**Worked example: electron affinity, ionisation energy, band gap and in-plane Young's modulus for single layers that contain sulfur**

The table lists 6 single layers that contain sulfur together with their electron affinity, ionisation energy, band gap and in-plane Young's modulus. All values were calculated with PBEsol in the unnamed code.

```json
[
  {"crystal": "Sn2SeS", "electron affinity (eV)": 3.35, "ionisation energy (eV)": 4.335, "band gap (eV)": 1.0, "in-plane Young's modulus (N/m)": 36.99},
  {"crystal": "ZnGa2S4", "electron affinity (eV)": 4.03, "ionisation energy (eV)": 5.223, "band gap (eV)": 1.2, "in-plane Young's modulus (N/m)": 117.40},
  {"crystal": "RhSbS4", "electron affinity (eV)": 5.51, "ionisation energy (eV)": 5.729, "band gap (eV)": 0.2, "in-plane Young's modulus (N/m)": 75.12},
  {"crystal": "WS2", "electron affinity (eV)": 3.80, "ionisation energy (eV)": 5.740, "band gap (eV)": 1.9, "in-plane Young's modulus (N/m)": 148.10},
  {"crystal": "Li3Ga2FeS6", "electron affinity (eV)": 6.08, "ionisation energy (eV)": 6.285, "band gap (eV)": 0.2, "in-plane Young's modulus (N/m)": 36.76},
  {"crystal": "ZrS2", "electron affinity (eV)": 5.34, "ionisation energy (eV)": 6.381, "band gap (eV)": 1.0, "in-plane Young's modulus (N/m)": 75.42}
]
```

Next we compare the band gap with the in-plane Young's modulus. Crystals with a larger band gap mostly have a higher in-plane Young's modulus as well. Sn2SeS and RhSbS4 run against this tendency. Although Sn2SeS has the larger band gap (1.0 eV, compared with 0.2 eV for RhSbS4), its in-plane Young's modulus of 36.99 N/m is lower than the 75.12 N/m of RhSbS4.